**Results for crystals of space group Cmmm: formation energy, minimum optical phonon frequency and maximum zone-centre phonon frequency without LO shift**

Listed below are 10 crystals of space group Cmmm with their formation energy, minimum optical phonon frequency and maximum zone-centre phonon frequency without LO shift, as obtained from MACE-MPA-0 calculations in MACE 0.3.16.

| crystal | formation energy (eV/atom) | min. optical phonon at Γ (cm⁻¹) | max. phonon at Γ, no LO shift (cm⁻¹) |
|---|---|---|---|
| TiMo | -0.099 | 168.63 | 230 |
| TaSi | -0.232 | -81.86 | 320 |
| LiZr2InNi | -0.233 | 66.33 | 414 |
| Ni3PdSi8 | -0.292 | 32.16 | 317 |
| TaSbSe4 | -0.335 | -74.50 | 204 |
| CoPt3Si8 | -0.428 | 43.80 | 334 |
| Mg3HgO4 | -2.083 | 87.44 | 556 |
| NaLiNb2O6 | -2.546 | -233.59 | 855 |
| LuSc2Al3O9 | -3.109 | -271.67 | 861 |
| Zr2TiSiO8 | -3.123 | -111.21 | 771 |

At the upper end of the range of formation energy lies TiMo with -0.099 eV/atom. At the lower end lies Zr2TiSiO8 with -3.123 eV/atom. In general, a higher maximum zone-centre phonon frequency without LO shift goes with a lower formation energy in this table, although the relation does not hold for every pair. Against this tendency, the formation energy of TaSi (-0.232 eV/atom) is higher than that of TaSbSe4 (-0.335 eV/atom), even though the maximum zone-centre phonon frequency without LO shift of TaSi (320 cm⁻¹) is higher than that of TaSbSe4 (204 cm⁻¹). A mean formation energy of -2.715 eV/atom is obtained for the 4 crystals that contain oxygen, compared with -0.270 eV/atom for the others.

It should be understood that a negative frequency in the table represents an imaginary one. Such a mode shows that the structure, as given, is not stable.